# Crystals of space group P3m1 and their calculated Debye temperature and elastic constant C12

For 9 crystals of space group P3m1, the Debye temperature and elastic constant C12 were calculated with PET-OMat-S using UPET 0.3.1, and the results are collected in the table below. These results do not indicate whether all of the crystals can be made. Some of them remain purely theoretical.

```
crystal	elastic Debye temperature (K)	C12 (GPa)
AlGaBiP	224.5	34.74
ZrHfTiN3	593.5	138.30
Sc4AlGa3N8	551.6	99.87
InBPN	471.2	62.05
Si4SnC5	869.5	81.07
VMoAs2	461.5	75.90
NiPd2WSi2	211.3	212.47
AlWN2	470.6	184.87
AlRh	384.2	78.83
```

No clear connection between the Debye temperature and the elastic constant C12 can be discerned in these data.